Calculations with LDA in SIESTA yield the densities of states near the Fermi level of 14 crystals that contain selenium, which the table collects. Relaxation of the crystal structures had been done with PBE+D3(BJ) before the present calculations. The column of mean atomic mass follows from the chemical formula and was not calculated.

```
crystal,structure,DOS within 0.2 eV of the Fermi level (states/eV per atom),mean atomic mass (u)
ZrSe3,P2_1/m,0.11,82
TiGeSeS3,P3m1,0.14,49
HfWSe2S2,P3m1,0.17,97
ZrPtSe4,P-3m1,0.17,100
ZrTiSe4,P2/m,0.22,76
PtSe2,CdI2 type,0.25,118
TiWSe3S,P3m1,0.26,83
TaSbSe4,Cm,0.34,103
NbMo2Se3S3,Cm,0.36,69
Ti3Te2Se4,P-3m1,0.39,79
LiTi3Se6,P-3m1,0.43,62
Ge2TeSeS2,P3m1,0.46,69
HfReSe4,P2/m,0.53,113
NbTeSe,P6_3mc,1.02,100
```

No tendency connects the density of states near the Fermi level with the mean atomic mass among these crystals. Taking the 3 crystals that contain tellurium as a group, their mean density of states near the Fermi level is 0.62 states/eV per atom, against 0.27 states/eV per atom for all others. No crystal here exceeds NbTeSe in density of states near the Fermi level, and none falls below ZrSe3.